The table lists the mean nearest-neighbour distance, density and maximum zone-centre phonon frequency without LO shift of 10 crystals of four elements, calculated with PET-OMAD-S in UPET. Unlike the other columns, the mean atomic mass follows from the formula rather than from the calculations.

```
crystal	mean atomic mass (u)	mean nearest-neighbour distance (Å)	density (g/cm³)	max. phonon at Γ, no LO shift (cm⁻¹)
Si3GeSnC3 (P3m1)	38.95	1.9604	4.6	810.75
Ba2YNbO6 (Fm-3m)	55.25	2.2111	6.2	788.33
NaYAsBr (R3m)	66.68	2.8793	4.2	207.49
ScPb2AsS6 (Fm-3m)	72.66	2.5598	5.5	388.73
CsRbW4S12 (F-43m)	74.36	2.5109	4.6	465.76
Mg2CdHgSe4 (Pmm2)	84.69	2.5890	5.2	275.44
TaV2MoGe2 (P4mm)	87.34	2.5499	10.0	323.38
Zn3Pb3TeS5 (P3m1)	92.14	2.4749	5.6	312.53
ZrHfSiGe (Pmm2)	92.61	2.7251	8.6	340.55
GaIn3Sb3As (Amm2)	106.80	2.6881	5.6	197.86
```

- Crystals with a higher maximum zone-centre phonon frequency without LO shift mostly have a smaller mean nearest-neighbour distance.
- ScPb2AsS6 and Zn3Pb3TeS5 go the other way. ScPb2AsS6 has the higher maximum zone-centre phonon frequency without LO shift, 388.73 cm⁻¹ against 312.53 cm⁻¹, and still its mean nearest-neighbour distance is larger, 2.5598 Å against 2.4749 Å.
- The tendency also fails for ZrHfSiGe relative to Mg2CdHgSe4. The maximum zone-centre phonon frequency without LO shift of ZrHfSiGe is higher, at 340.55 cm⁻¹ against 275.44 cm⁻¹, but its mean nearest-neighbour distance is larger, at 2.7251 Å against 2.5890 Å.